In this example we computed the gap between filled and empty levels and maximum atomic spin moment of 9 point defects in crystals that contain nitrogen. Every calculation used MS2 and was run in VASP 6.6.1. All structures had been relaxed with PBE before we ran the calculations described here.

```
crystal    crystal structure                                      defect  gap between filled and empty levels (eV)  max. spin moment of an atom (μB)
Al2GaBN4                Aem2            N interstitial, cell of 33 atoms                                     1.764                              0.50
Si3N4                  I-43d                   C-doped, cell of 28 atoms                                     1.511                              0.36
Na3BN2                P2_1/c                  Hg-doped, cell of 24 atoms                                     0.715                              0.37
Ge3N4                 P6_3/m                Ge vacancy, cell of 27 atoms                                     0.560                              0.62
Si5GeN8                  I-4  Si vacancy (site 2 of 2), cell of 27 atoms                                     0.492                              0.49
AlGaIn2N4                 Pm                Ga vacancy, cell of 31 atoms                                     0.254                              0.46
Ge2SiN4                I-42d                  Sb-doped, cell of 28 atoms                                     0.000                              0.16
Si2GeN4                   Pm  Ge vacancy (site 2 of 2), cell of 27 atoms                                     0.000                              0.71
Ge2SnN4                   Pm  Ge vacancy (site 4 of 4), cell of 27 atoms                                     0.000                              0.62
```

The 5 crystals that contain germanium had a mean gap between filled and empty levels of 0.210 eV. For the other crystals the mean was 1.061 eV. We also compared the gap between filled and empty levels with the maximum atomic spin moment, but in this table the two showed no clear relation.